**Data on minimum direct gaps for crystals of space group R3m**

Using Quantum ESPRESSO 7.5 at the PBE+D3(BJ) level, we calculated the minimum direct gaps of 10 crystals of space group R3m. The table summarizes the results. These calculations start from structures relaxed with PBE. Unlike the other columns, the mean atomic mass comes directly from the formula, not from the calculations.

| crystal | mean atomic mass (u) | minimum direct gap (eV) |
|---|---|---|
| AlB3N4 | 14.4 | 4.0 |
| AgNO3 | 34.0 | 2.2 |
| Al4AsP3 | 34.5 | 2.2 |
| GaAlP2 | 39.7 | 1.7 |
| InGaZnO4 | 44.8 | 1.1 |
| Al4SbAsP2 | 45.8 | 0.6 |
| ZnS | 48.7 | 2.0 |
| Al4In3As3P4 | 57.2 | 0.8 |
| GaSb3As4 | 91.8 | 0.4 |
| ZnCdTe2 | 108.2 | 0.6 |

AlB3N4 has the largest minimum direct gap in the table at 4.0 eV, while GaSb3As4 has the smallest at 0.4 eV. Crystals with a larger minimum direct gap tend to have a lower mean atomic mass. The trend does not hold for ZnS and InGaZnO4. Although the minimum direct gap of ZnS is larger (2.0 eV versus 1.1 eV), its mean atomic mass, 48.7 u, is higher than that of InGaZnO4, 44.8 u.